Using SevenNet-0 in SevenNet, we calculated the volume per atom, formation energy and density of 10 crystals that contain scandium, and the results are listed below. Unlike the other columns, the mean atomic mass comes straight from the formula rather than from the calculations.

| crystal | structure | mean atomic mass (u) | volume per atom (Å³) | formation energy (eV/atom) | density (g/cm³) |
|---|---|---|---|---|---|
| Ca2ScTaO6 | P4/mmm | 40 | 13.195 | -3.0975 | 5.1 |
| Sc4In2O9 | Cm | 37 | 11.895 | -2.8381 | 5.2 |
| ScZnGaO4 | R3m | 35 | 11.683 | -2.3706 | 5.0 |
| Sc3Ge2N3O4 | I-4m2 | 32 | 10.803 | -1.6010 | 4.9 |
| YSc4AlInN7 | Cm | 36 | 11.753 | -1.4513 | 5.1 |
| ScGaN2 | C2/m | 36 | 10.738 | -1.0203 | 5.5 |
| ScAlGaInSe6 | R3 | 73 | 23.664 | -0.7905 | 5.1 |
| ScCdSn | P-62m | 92 | 23.536 | -0.3861 | 6.5 |
| ScMn4Al8 | I4/mmm | 37 | 14.795 | -0.3617 | 4.1 |
| ScVMnOs | F-43m | 85 | 14.787 | -0.1878 | 9.6 |

The largest volume per atom in the table belongs to ScAlGaInSe6 (23.664 Å³). The smallest volume per atom belongs to ScGaN2 (10.738 Å³). There is a general tendency for the volume per atom to be larger in crystals whose mean atomic mass is higher.

Exceptions exist. For Ca2ScTaO6, the mean atomic mass is 40 u and the volume per atom 13.195 Å³, for ScMn4Al8 they are 37 u and 14.795 Å³, so the mean atomic mass of Ca2ScTaO6 is higher while its volume per atom is smaller. Splitting the table, the 3 entries that contain nitrogen come out at a mean volume per atom of 11.098 Å³, compared with 16.222 Å³ for the remainder.